Data set on crystals of three elements: minimum direct gap and effective hole mass

For 8 crystals of three elements, the minimum direct gap and effective hole mass were computed with WC using FLEUR MaX-R8.1, and the results are collected in the following table. All structures were relaxed beforehand with r2SCAN, and these geometries were kept for the present calculations. The mean atomic mass in the table is not a calculated result but follows from the chemical formula.

| crystal | structure | minimum direct gap (eV) | hole mass (mₑ) | mean atomic mass (u) |
|---|---|---|---|---|
| Ca2AuP | Heusler | 0.4 | 0.09 | 77 |
| Ba2AuP | Heusler | 0.8 | 0.24 | 126 |
| LiInTe2 | P3m1 | 0.9 | 0.38 | 94 |
| SrCaS2 | P4/mmm | 2.3 | 0.50 | 48 |
| AlIn2N3 | Immm | 1.1 | 0.52 | 50 |
| LuYO3 | R-3c | 3.0 | 0.84 | 62 |
| ScAlO3 | R-3c | 4.0 | 0.90 | 24 |
| K3I2Cl | P-3m1 | 3.8 | 1.20 | 68 |

The effective hole masses roughly follow the minimum direct gaps, with the larger effective hole masses found mostly among the crystals of larger minimum direct gap. Compare SrCaS2 and AlIn2N3: the minimum direct gap is larger for SrCaS2 (2.3 eV against 1.1 eV), whereas the effective hole mass of SrCaS2 is smaller (0.50 mₑ against 0.52 mₑ). This does not follow the tendency. The effective hole masses range from 0.09 mₑ for Ca2AuP to 1.20 mₑ for K3I2Cl.